Point defects in crystals that contain silicon: calculated maximum gap near the Fermi level and defect formation energy

We calculated the maximum gap near the Fermi level and defect formation energy of 8 point defects in crystals that contain silicon at the PBE level with CP2K 2026.2. The values are listed in the table below.

```
crystal     crystal structure                                                                    defect  max. gap near the Fermi level (eV)  defect formation energy (eV)
Si3Ge                     R3m                         Si-on-Ge antisite (site 1 of 2), cell of 32 atoms                               0.703                          0.03
SiGe                     Pmma                                       Ge-on-Si antisite, cell of 32 atoms                               0.273                          0.03
Si7Ge                    C2/m                                         Li interstitial, cell of 33 atoms                               0.754                          0.53
Si2Ge3SnN8               Imm2                                         Li interstitial, cell of 29 atoms                               1.592                          2.50
Si2GeO6                    C2                                       Ge-on-Si antisite, cell of 36 atoms                               4.259                          3.70
SiC                    P6_3mc                                 C vacancy (site 1 of 3), cell of 47 atoms                               0.902                          3.71
SiO2                    I-42d  Cu interstitial, +1% biaxial strain in the (001) plane, cell of 25 atoms                               1.444                          3.99
Si3Ge2O10                Imm2                                              Ge vacancy, cell of 29 atoms                               3.105                          9.36
```

The maximum gap near the Fermi level and the defect formation energy are positively correlated in this set, in that a larger maximum gap near the Fermi level usually goes together with a higher defect formation energy. The trend does not hold for the Li interstitial in Si2Ge3SnN8 and the C vacancy in SiC. The maximum gap near the Fermi level is larger for the Li interstitial in Si2Ge3SnN8 (1.592 eV) than for the C vacancy in SiC (0.902 eV), but the defect formation energy of the Li interstitial in Si2Ge3SnN8, 2.50 eV, is lower than the 3.71 eV of the C vacancy in SiC. The defects considered are neutral. Defect energies are given with respect to the pure elements as the reservoirs for added or removed atoms.